## Crystals that contain niobium compared by formation energy and volume per atom

Calculated values only: formation energy and volume per atom of 16 crystals that contain niobium, obtained with CP2K at the rev-vdW-DF2 level. Unlike the other columns, the mean atomic mass needs no calculation, only the formula.

| crystal | formation energy (eV/atom) | mean atomic mass (u) | volume per atom (Å³) |
|---|---|---|---|
| NbS2Cl2 (C2/m) | -1.238 | 45.6 | 21.74 |
| NbS2 (R3m) | -1.228 | 52.3 | 19.43 |
| Ta3Nb3Br16 (Cm) | -1.182 | 95.5 | 25.73 |
| NbW3S8 (P-6m2) | -1.058 | 75.1 | 18.38 |
| NbSeS (P6_3mc) | -1.046 | 68.0 | 20.60 |
| Hf2TaNb2C5 (C2/m) | -0.903 | 78.4 | 11.53 |
| NbWSe3S (P3m1) | -0.780 | 91.0 | 20.96 |
| Ta3NbC2 (C2/m) | -0.670 | 110.0 | 13.83 |
| NbSn2Se3S3 (P3m1) | -0.526 | 73.7 | 23.57 |
| TaNbVSi6 (P2) | -0.439 | 54.8 | 14.14 |
| NbMoTe4 (Cm) | -0.350 | 116.5 | 27.09 |
| NbSnTe4 (C2/m) | -0.230 | 120.3 | 30.86 |
| Nb6IrSn (Pm-3) | -0.199 | 108.5 | 17.97 |
| Nb6AlAu (Pm-3) | -0.155 | 97.7 | 17.67 |
| NbGe2AsTe5 (P3m1) | -0.141 | 105.7 | 28.03 |
| Nb2Mo3 (C2/m) | -0.088 | 94.7 | 16.56 |

Here the volume per atom gives no useful hint about the mean atomic mass. Between Hf2TaNb2C5 (11.53 Å³) and NbSnTe4 (30.86 Å³) lies the whole spread of volume per atom in this table.